# Computed mean nearest-neighbour distance, density of states near the Fermi level and work function for films with (11-20) faces

The table lists the calculated mean nearest-neighbour distance, density of states near the Fermi level and work function of 13 films with (11-20) faces, obtained at the PBE level with the unnamed code.

\begin{tabular}{lrrrrr}
\hline
crystal & crystal structure & film & mean nearest-neighbour distance (Å) & DOS within 0.2 eV of the Fermi level (states/eV per atom) & work function (eV) \\
\hline
CoPt(11-20) & – & 8 Å, Co at the surface & 2.542 & 1.256 & 4.853 \\
Al2Tl2CoAu(11-20) & R-3m & 6.3 Å & 2.547 & 0.688 & 4.112 \\
RuBiO3(11-20) & R3c & 11.6 Å & 2.074 & 0.654 & 4.657 \\
MoN(11-20) & P6\_3/mmc & 7.1 Å & 2.102 & 0.617 & 4.217 \\
Ti2AlN(11-20) & P6\_3/mmc & 4.5 Å & 2.181 & 0.614 & 3.687 \\
Al2GaNi3(11-20) & – & 8 Å, Ga at the surface & 2.459 & 0.610 & 4.423 \\
Al2AsP(11-20) & R-3m & 5.5 Å & 2.537 & 0.570 & 4.674 \\
HfTaC2(11-20) & R-3m & 4.8 Å & 2.192 & 0.504 & 3.852 \\
SnBi2(11-20) & – & 14 Å, Sn at the surface & 3.051 & 0.488 & 4.082 \\
TaVC2(11-20) & – & 9 Å, V at the surface & 2.085 & 0.472 & 4.116 \\
TaN(11-20) & WC type & 13.3 Å & 2.185 & 0.383 & 4.436 \\
CuAu(11-20) & WC type & 7.1 Å & 2.586 & 0.336 & 4.781 \\
Ag2F(11-20) & CdI2 type & 4.6 Å & 2.442 & 0.241 & 4.431 \\
\hline
\end{tabular}

The highest density of states near the Fermi level belonged to CoPt(11-20) (1.256 states/eV per atom), the lowest to Ag2F(11-20) (0.241 states/eV per atom). No clear link between the density of states near the Fermi level and the mean nearest-neighbour distance emerged from these values.